### Films with (11-20) faces: work function and density of states near the Fermi level

The following values of work function and density of states near the Fermi level were calculated for 15 films with (11-20) faces with r2SCAN, using the unnamed code.

```
crystal           crystal structure                    film  work function (eV)  DOS within 0.2 eV of the Fermi level (states/eV per atom)
Sc3S2(11-20)                   R-3m                   7.1 Å                 3.1                                                        0.8
Ti2AlN(11-20)              P6_3/mmc                   4.5 Å                 3.7                                                        0.5
SrAlGe(11-20)                 P-6m2                  12.9 Å                 3.7                                                        0.3
ThPd2H2(11-20)               P6/mmm                   9.2 Å                 3.8                                                        0.4
Si13Sn2C5(11-20)                  –  8 Å, Sn at the surface                 4.2                                                        0.3
TiWPC(11-20)                    R3m                   7.8 Å                 4.3                                                        0.5
NbWSi2C4(11-20)                P3m1                   4.7 Å                 4.3                                                        0.2
WMo2C3(11-20)                 P-6m2                   4.3 Å                 4.3                                                        0.6
RuMo(11-20)                 WC type                   5.5 Å                 4.4                                                        1.0
WC(11-20)                         –   9 Å, C at the surface                 4.5                                                        0.4
Ti3Al2Mo(11-20)               P-3m1                   8.9 Å                 4.6                                                        0.9
AlCu(11-20)                    R-3m                   4.1 Å                 4.6                                                        0.6
Co2NiSi6(11-20)               P-3m1                   5.6 Å                 4.9                                                        0.5
BaRu2O6(11-20)                P-31m                  10.6 Å                 5.0                                                        0.5
MoB2(11-20)                  P6/mmm                   6.0 Å                 5.3                                                        0.5
```

Within this set, the work function does not follow the density of states near the Fermi level in any clear way. At 5.3 eV, the work function of MoB2(11-20) is the largest in the set. That of Sc3S2(11-20), 3.1 eV, is the smallest.